This table gives calculated volume per atom, density and Fermi velocity of 9 crystals that contain molybdenum. The calculations were done with PBE in CP2K 2026.2.

| crystal | structure | volume per atom (Å³) | density (g/cm³) | mean Fermi velocity (×10⁵ m/s) |
|---|---|---|---|---|
| NbW2Mo | P4mm | 16.48 | 14.0 | 7.342 |
| WMo2 | CdI2 type | 15.84 | 13.1 | 7.502 |
| MoC | WC type | 10.48 | 8.6 | 5.560 |
| TiMo2 | I4/mmm | 15.93 | 8.3 | 4.793 |
| ZrMoS2 | Pmm2 | 16.30 | 6.4 | 4.028 |
| ReMo2 | Fmmm | 15.57 | 13.4 | 6.450 |
| MoB2 | P6/mmm | 8.84 | 7.4 | 6.425 |
| NiWMo2 | Cmm2 | 14.71 | 12.3 | 4.527 |
| WMoN2 | P-6m2 | 10.24 | 12.5 | 6.094 |

Most crystals with a higher density also have a higher Fermi velocity, with some exceptions. Compare NiWMo2 and MoB2. With 12.3 g/cm³, the density of NiWMo2 is higher than the 7.4 g/cm³ of MoB2, yet its Fermi velocity, 4.527 ×10⁵ m/s, is lower than 6.425 ×10⁵ m/s.